A table of density of states near the Fermi level and Fermi velocity for crystals with the antifluorite structure

Using r2SCAN in VASP, we calculated the density of states near the Fermi level and Fermi velocity of 6 crystals with the antifluorite structure, and the results are listed below. The structures used here had been relaxed beforehand with a different method, PBEsol. Mean atomic mass needs no calculation of the crystal. It is fixed by the formula.

```
crystal	DOS within 0.2 eV of the Fermi level (states/eV per atom)	mean Fermi velocity (×10⁵ m/s)	mean atomic mass (u)
Si2Sn	0.535	12.12	58.29
In2Au	0.328	12.02	142.20
Ga2Au	0.288	11.61	112.14
Zn2Pb	0.259	11.35	112.65
Pd2Si	0.557	5.94	80.31
Ti2Co	0.885	3.19	51.56
```

A higher density of states near the Fermi level mostly comes with a lower mean atomic mass in this table, though not in every case. Exceptions exist. For In2Au, the density of states near the Fermi level is 0.328 states/eV per atom and the mean atomic mass 142.20 u, for Ga2Au they are 0.288 states/eV per atom and 112.14 u, so the density of states near the Fermi level of In2Au is higher while its mean atomic mass is higher. For density of states near the Fermi level, the extremes are Ti2Co (0.885 states/eV per atom), with the highest value, and Zn2Pb (0.259 states/eV per atom), with the lowest value.